### Crystals of space group C2/c: band gaps

Listed are 13 crystals of space group C2/c with their band gaps, as calculated with PBEsol in SIESTA 5.4.2. All structures are those obtained by prior relaxation with r2SCAN. The mean atomic mass follows directly from the composition and is not a result of the calculations.

| crystal | mean atomic mass (u) | band gap (eV) |
|---|---|---|
| YWN3 | 63 | 2.3 |
| LuTiSi2O7 | 36 | 0.0 |
| Zr2HfO | 94 | 0.0 |
| Ta2O5 | 63 | 3.0 |
| NbVO4 | 35 | 0.0 |
| NaZnBO3 | 25 | 3.1 |
| NaCdBO3 | 32 | 2.0 |
| Sc3InN4 | 38 | 0.9 |
| K2CO3 | 23 | 4.0 |
| LuYSi2O7 | 39 | 4.7 |
| LuAlSi2O7 | 34 | 4.3 |
| LuScSi2O7 | 35 | 4.4 |
| Sc3GaN4 | 33 | 0.6 |

The table shows no clear relation between mean atomic mass and band gap. The 4 crystals that contain lutetium have a mean band gap of 3.4 eV, the others one of 1.8 eV.

With PBEsol, calculated band gaps usually come out smaller than measured ones.